Below are 13 films with (11-20) faces. The band gap and electron affinity in the table come from LDA calculations run in Quantum ESPRESSO 7.5. The crystal structures were relaxed with PBE beforehand, and these calculations use those geometries.

```
crystal           crystal structure    film  band gap (eV)  electron affinity (eV)
ZnO(11-20)                 wurtzite   8.2 Å            1.3                    5.22
Hg2SeS(11-20)                  P3m1   8.7 Å            0.8                    5.09
Hg2TeSe(11-20)                 P3m1   9.1 Å            0.6                    4.89
Al5SbAs3P(11-20)                R3m   8.2 Å            0.9                    4.45
In3As2P(11-20)                 P3m1   8.6 Å            0.8                    4.40
AlInSbAs(11-20)                 R3m   8.8 Å            0.8                    4.31
Zn2SeS(11-20)                  P3m1   7.9 Å            2.2                    4.09
Pb2SeS(11-20)                  R-3m   8.6 Å            1.2                    3.81
ZnBeTeS(11-20)                  R3m   7.8 Å            1.9                    3.69
NaAuTe(11-20)              P6_3/mmc   9.4 Å            1.8                    3.51
BN(11-20)                  wurtzite  10.2 Å            3.9                    3.11
Li4SeS(11-20)                  R-3m   4.2 Å            3.1                    2.25
BaCO3(11-20)                    R3m  10.8 Å            3.9                    1.56
```

The electron affinity and the band gap tend to move in opposite directions in this table. An exception to this is ZnO(11-20) compared with In3As2P(11-20). Its electron affinity is larger (5.22 eV against 4.40 eV), and still its band gap (1.3 eV) is larger than that of In3As2P(11-20) (0.8 eV). Split the table into the 3 crystals that contain arsenic and the others: the mean band gap is 0.8 eV for the first group and 2.1 eV for the second.